The table lists the electron affinity, ionisation energy and band gap of 9 films that contain indium, all calculated with rSCAN in VASP. All calculations start from structures previously relaxed with PBE.

| crystal | crystal structure | film | electron affinity (eV) | ionisation energy (eV) | band gap (eV) |
|---|---|---|---|---|---|
| KInTe2(101) | I4/mcm | 11.4 Å | 3.53 | 5.07 | 1.54 |
| YInN2(100) | P4/nmm | 8.6 Å | 3.80 | 3.94 | 0.15 |
| Ga3In2As5(100) | Imm2 | 8.4 Å | 4.00 | 5.24 | 1.24 |
| GaInBiAs(11-20) | R3m | 8.9 Å | 4.00 | 4.69 | 0.69 |
| Al2InAs2P(100) | Imm2 | 8.2 Å | 4.11 | 5.63 | 1.52 |
| In2BiSb(11-20) | – | 7 Å, Bi at the surface | 4.24 | 4.61 | 0.37 |
| In6BiSb3As2(11-20) | – | 7 Å, As at the surface | 4.43 | 4.96 | 0.53 |
| In2Si2O7(110) | C2/m | 15.7 Å | 4.92 | 7.65 | 2.74 |
| InN(110) | zinc blende | 14.3 Å | 5.03 | 5.45 | 0.41 |

Of all entries, In2Si2O7(110) shows the highest ionisation energy and YInN2(100) the lowest, with 7.65 eV and 3.94 eV respectively. Taken over the whole table, a higher ionisation energy is mostly found together with a larger band gap. An exception is KInTe2(101) against InN(110): KInTe2(101) has the larger band gap of the two (1.54 eV against 0.41 eV), yet its ionisation energy of 5.07 eV is lower than that of InN(110) (5.45 eV).